Calculations with r2SCAN in the unnamed plane-wave code supplied the density, formation energy and band gap shown for the 9 crystals that contain gallium in this table.

```json
[
  {"crystal": "Ga3BP3N (Cm)", "density (g/cm³)": 4.292, "formation energy (eV/atom)": -0.26, "band gap (eV)": 0.000},
  {"crystal": "GaNiAs (half-Heusler)", "density (g/cm³)": 7.366, "formation energy (eV/atom)": -0.28, "band gap (eV)": 0.000},
  {"crystal": "MgGa3Ni4 (R-3m)", "density (g/cm³)": 7.928, "formation energy (eV/atom)": -0.35, "band gap (eV)": 0.000},
  {"crystal": "Ga2In2Te5S (Cm)", "density (g/cm³)": 5.228, "formation energy (eV/atom)": -0.45, "band gap (eV)": 0.230},
  {"crystal": "Ga2AgAsSe2 (I-4m2)", "density (g/cm³)": 5.486, "formation energy (eV/atom)": -0.49, "band gap (eV)": 0.353},
  {"crystal": "AlGa3As2P2 (R3m)", "density (g/cm³)": 4.319, "formation energy (eV/atom)": -0.53, "band gap (eV)": 1.583},
  {"crystal": "Al3Ga2InN6 (Pm)", "density (g/cm³)": 5.039, "formation energy (eV/atom)": -0.99, "band gap (eV)": 2.313},
  {"crystal": "LaGa2BiO6 (I-42m)", "density (g/cm³)": 8.328, "formation energy (eV/atom)": -2.27, "band gap (eV)": 2.918},
  {"crystal": "GaAlN2 (Cmmm)", "density (g/cm³)": 4.559, "formation energy (eV/atom)": -1.09, "band gap (eV)": 3.393}
]
```

A mean band gap of 2.430 eV is found for the 3 crystals that contain aluminium, compared with 0.584 eV for all other entries. Crystals with a larger band gap tend to have a lower formation energy, though the trend is not strict. Compare GaAlN2 with LaGa2BiO6. The former has the larger band gap, 3.393 eV against 2.918 eV, but its formation energy is higher, -1.09 eV/atom against -2.27 eV/atom.

It should be kept in mind that calculations like these cannot tell whether all of the crystals are realisable, and some have never been made.